Films that contain sulfur: calculated electron affinity, minimum direct gap, ionisation energy and surface energy

This table collects the electron affinity, minimum direct gap, ionisation energy and surface energy of 9 films that contain sulfur. Each value was calculated in CP2K with PBEsol.

\begin{tabular}{lrrrrrr}
\hline
crystal & crystal structure & film & electron affinity (eV) & minimum direct gap (eV) & ionisation energy (eV) & surface energy (J/m²) \\
\hline
Rh2S3(0001) & R-3c & 7.9 Å & 4.97 & 0.47 & 5.18 & 1.27 \\
LiYS2(11-20) & R-3m & 5.8 Å & 3.33 & 1.17 & 4.50 & 1.14 \\
Pt2Se3S(010) & Cm & 3.7 Å & 4.32 & 0.76 & 5.06 & 0.77 \\
LaYS3(11-20) & P3m1 & 4.5 Å & 2.95 & 2.20 & 5.00 & 0.62 \\
ZnS(11-20) & R3m & 7.6 Å & 3.58 & 2.58 & 6.16 & 0.50 \\
PdSeS(010) & P2\_12\_12\_1 & 5.8 Å & 4.53 & 0.84 & 5.25 & 0.45 \\
Pb3Se2S(100) & Immm & 8.5 Å & 3.51 & 1.12 & 4.53 & 0.39 \\
PbS(001) & rock salt & 15.0 Å & 3.63 & 0.66 & 4.28 & 0.30 \\
ZnHgSeS(11-20) & P3m1 & 6.1 Å & 4.00 & 1.72 & 5.72 & 0.25 \\
\hline
\end{tabular}

The largest minimum direct gap in the table belongs to ZnS(11-20) (2.58 eV), the smallest to Rh2S3(0001) (0.47 eV). The table shows a tendency for the electron affinity to be smaller in crystals whose minimum direct gap is larger. The trend does not hold for ZnS(11-20) and LiYS2(11-20). Although the minimum direct gap of ZnS(11-20) is larger, at 2.58 eV compared with 1.17 eV, its electron affinity is larger: 3.58 eV against 3.33 eV. PdSeS(010) and PbS(001) form a further exception: the larger minimum direct gap belongs to PdSeS(010) (0.84 eV compared with 0.66 eV), yet its electron affinity is larger (4.53 eV compared with 3.63 eV).